The band gaps of crystals of space group Pna2_1

For 8 crystals of space group Pna2_1, the band gaps were calculated with HSE06 using VASP, and the results are collected in the following table. Relaxed structures were taken from a prior step with r2SCAN. The mean atomic mass in the table is not a result of the calculations but follows from the formula.

```
crystal  mean atomic mass (u)  band gap (eV)
ScAlN2                   25.0          4.335
MgGeP2                   39.7          2.166
ZnGeN2                   41.5          3.258
ScInO3                   41.6          4.228
ZnP2                     42.4          2.200
InAlN2                   42.5          2.792
ZnSnN2                   53.0          1.361
GaInN2                   53.1          1.753
```

In most cases, a crystal with a higher mean atomic mass has a smaller band gap. Compared with MgGeP2, ScInO3 has the higher mean atomic mass (41.6 u against 39.7 u). Even so, its band gap is larger: 4.228 eV against 2.166 eV. At one end of the range lies ScAlN2, with a band gap of 4.335 eV. At the other lies ZnSnN2, with 1.361 eV.